## Films that contain tin: calculated ionisation energy, surface energy relative to the bulk and H2 and minimum direct gap

Here we present ionisation energy, surface energy relative to the bulk and H2 and minimum direct gap for 7 films that contain tin, all calculated with PBE in the unnamed code.

```
crystal,crystal structure,film,ionisation energy (eV),surface energy against bulk and H2 (J/m²),minimum direct gap (eV)
Ge4Sn(100),C2/m,"6.1 Å, H-capped",4.785,0.375,1.091
Si2Sn(11-20),P3m1,"8.3 Å, H-capped",4.674,0.129,1.225
Si3Sn(11-20),R3m,"6.1 Å, H-capped",4.844,0.108,1.461
GeSn(11-20),R-3m,"4.4 Å, H-capped",4.982,0.292,1.585
SiGeSn(010),Cm,"4.2 Å, H-capped",4.992,0.263,1.974
SiGe4Sn(11-20),P3m1,"4.1 Å, H-capped",4.975,0.248,2.005
GeSn3(11-20),P3m1,"4.5 Å, H-capped",5.306,0.389,2.164
```

The minimum direct gap and the ionisation energy broadly rise together: where the minimum direct gap is larger, the ionisation energy is mostly higher. For Si2Sn(11-20) and Ge4Sn(100) the pattern is reversed: Si2Sn(11-20) leads in minimum direct gap (1.225 eV against 1.091 eV), yet its ionisation energy is lower (4.674 eV against 4.785 eV). The ionisation energy is highest for GeSn3(11-20) (5.306 eV) and lowest for Si2Sn(11-20) (4.674 eV).